In a series of VASP 6.6.1 calculations with HSE06, the effective electron mass, formation energy, effective hole mass and band gap were determined for 16 crystals that contain zinc, and the table summarizes the outcome.

| crystal | electron mass (mₑ) | formation energy (eV/atom) | hole mass (mₑ) | band gap (eV) |
|---|---|---|---|---|
| ZnSnP2 (I-42d) | 0.11 | -0.25 | 0.200 | 1.71 |
| ZnSiAsP (P-4) | 0.38 | -0.33 | 0.288 | 1.90 |
| ZnAlSbSe (R3m) | 0.14 | -0.55 | 0.226 | 0.95 |
| ZnInAsSe (R3m) | 0.08 | -0.58 | 0.163 | 0.97 |
| ZnBeTeSe (I-4m2) | 0.20 | -0.66 | 0.301 | 2.49 |
| ZnBeTeSe (Ima2) | 0.23 | -0.67 | 0.305 | 2.43 |
| Zn3HgSe4 (P-4m2) | 0.10 | -0.72 | 0.256 | 1.47 |
| ZnIn2Se4 (P-42m) | 0.15 | -0.73 | 0.356 | 1.85 |
| ZnIn2Se2S2 (Cmm2) | 0.18 | -0.74 | 0.411 | 1.99 |
| Zn2GaCuS4 (I-42m) | 0.20 | -0.83 | 0.564 | 2.61 |
| ZnAlCdAgS4 (I-4) | 0.21 | -0.87 | 0.706 | 2.74 |
| Zn2AlAgS4 (I-42m) | 0.22 | -0.91 | 0.698 | 3.06 |
| MgZn3Se4 (P-4m2) | 0.15 | -1.00 | 0.351 | 2.60 |
| ZnBeS2 (Pmc2_1) | 0.38 | -1.03 | 0.581 | 4.36 |
| MgZnS2 (P3m1) | 0.22 | -1.23 | 0.536 | 3.65 |
| Mg2ZnCdO4 (P3m1) | 0.34 | -1.99 | 1.187 | 2.27 |

The effective electron mass and the band gap broadly rise together: crystals whose effective electron mass is larger usually also have a larger band gap. One pair that departs from this trend is ZnSiAsP and Zn2GaCuS4. Although the effective electron mass of ZnSiAsP is larger (0.38 mₑ compared with 0.20 mₑ), its band gap of 1.90 eV is smaller than the 2.61 eV found for Zn2GaCuS4. Averaged over the 8 crystals that contain selenium, the effective electron mass comes to 0.15 mₑ, compared with 0.26 mₑ for the others.